### How crystals of space group I4mm that contain oxygen compare: mean nearest-neighbour distance, density and band gap

Below are calculated mean nearest-neighbour distance, density and band gap for 8 crystals of space group I4mm that contain oxygen. The calculations used LDA and ran in SIESTA. Unlike the other values, the mean atomic mass is fixed by the formula alone.

| crystal | mean nearest-neighbour distance (Å) | mean atomic mass (u) | density (g/cm³) | band gap (eV) |
|---|---|---|---|---|
| SnPb3O4 | 2.2531 | 100.54 | 8.9 | 0.608 |
| HfTiPb2O6 | 2.0684 | 73.68 | 9.6 | 2.263 |
| MgSn7O8 | 2.1770 | 61.45 | 6.0 | 0.000 |
| TaSbO5 | 1.8851 | 54.67 | 5.0 | 1.560 |
| CuSnO2 | 2.0283 | 53.56 | 5.9 | 0.000 |
| TaNbO5 | 1.8932 | 50.55 | 4.5 | 1.114 |
| CrW3O12 | 1.7790 | 49.72 | 6.3 | 0.000 |
| VWO5 | 1.8000 | 44.97 | 4.6 | 0.000 |

Sort the crystals by density, and the mean atomic mass mostly climbs along with it. The tendency does not hold for CrW3O12 and TaSbO5. With 6.3 g/cm³ against 5.0 g/cm³, CrW3O12 has the higher density, but with 49.72 u against 54.67 u, its mean atomic mass is lower. TaSbO5 has the heavier atoms, but it is still less dense than CrW3O12. Density is the mean atomic mass over the volume per atom. The volume per atom of TaSbO5 is 18.321 Å³, and that of CrW3O12 is 13.181 Å³. The larger volume decides the matter. The density ranges from 4.5 g/cm³ for TaNbO5 up to 9.6 g/cm³ for HfTiPb2O6.